## Lattice parameter a and product of resistivity and mean free path computed for crystals of space group P3m1

For 8 crystals of space group P3m1, the lattice parameter a and product of resistivity and mean free path given below were obtained from PBE+D3(BJ) calculations performed with VASP. Only the mean atomic mass is taken directly from the formula rather than from the calculations.

| crystal | mean atomic mass (u) | a (Å) | resistivity × mean free path (×10⁻¹⁶ Ω m²) |
|---|---|---|---|
| PdTeSe | 104.33 | 3.907 | 12.925 |
| Pd2Te2SeS | 96.51 | 3.861 | 13.419 |
| NbSnSeS3 | 64.46 | 3.477 | 25.939 |
| NbWSeS3 | 75.32 | 3.259 | 27.505 |
| TaWSeS3 | 89.99 | 3.256 | 28.711 |
| TaWTeSe3 | 121.55 | 3.399 | 29.597 |
| Sn2TeSeS2 | 84.69 | 3.800 | 38.685 |
| VWSeS3 | 68.32 | 3.182 | 45.683 |

The product of resistivity and mean free path is largest for VWSeS3 (45.683 ×10⁻¹⁶ Ω m²) and smallest for PdTeSe (12.925 ×10⁻¹⁶ Ω m²). As a rule, though not without exceptions, crystals whose lattice parameter a is larger have a smaller product of resistivity and mean free path. An exception is Sn2TeSeS2: its lattice parameter a (3.800 Å) is larger than that of NbWSeS3 (3.259 Å), yet its product of resistivity and mean free path (38.685 ×10⁻¹⁶ Ω m²) is larger than that of NbWSeS3 (27.505 ×10⁻¹⁶ Ω m²). Some of the crystals considered here exist only on paper, and calculations of this type cannot show whether all of them can be made.